For 13 films that contain sulfur, the ionisation energy, band gap and electron affinity were calculated with PBE, using PySCF. The results are given in the table below. Before these calculations, the structures were relaxed with PBEsol.

```
crystal	crystal structure	film	ionisation energy (eV)	band gap (eV)	electron affinity (eV)
KLiZnS2(100)	I-4m2	3.9 Å	4.855	2.7	2.2
CaS(001)	rock salt	14.1 Å	4.867	2.5	2.4
TlBiS2(11-20)	R-3m	4.1 Å	4.945	1.9	3.1
ZnS(110)	zinc blende	3.8 Å	6.082	2.9	3.2
Cd2TeS(11-20)	P3m1	4.3 Å	5.771	2.4	3.3
SnPbTeS(11-20)	R3m	4.3 Å	4.501	1.2	3.3
PbS(001)	rock salt	14.8 Å	4.167	0.7	3.4
Pb2TeS(11-20)	R-3m	8.7 Å	4.650	1.1	3.6
CdS(11-20)	wurtzite	6.2 Å	6.002	2.1	3.9
Cd3Te2S(10-10)	–	12 Å, S at the surface	5.455	1.1	4.3
CdHgS2(11-20)	–	8 Å, S at the surface	5.806	1.5	4.3
SnS2(001)	Fd-3m	7.8 Å	5.892	1.0	4.9
CdHg2Te2S(010)	–	14 Å, S at the surface	5.178	0.3	4.9
```

The electron affinity and the band gap mostly move in opposite directions. A crystal with a larger electron affinity usually has a smaller band gap. One exception: CdHgS2(11-20) has a larger electron affinity than PbS(001) (4.3 eV against 3.4 eV), while the band gap of CdHgS2(11-20) is larger (1.5 eV against 0.7 eV). The largest band gap in the table belongs to ZnS(110) (2.9 eV), and the smallest belongs to CdHg2Te2S(010) (0.3 eV). The 3 crystals that contain lead have a mean band gap of 1.0 eV. For the others, the mean is 1.8 eV.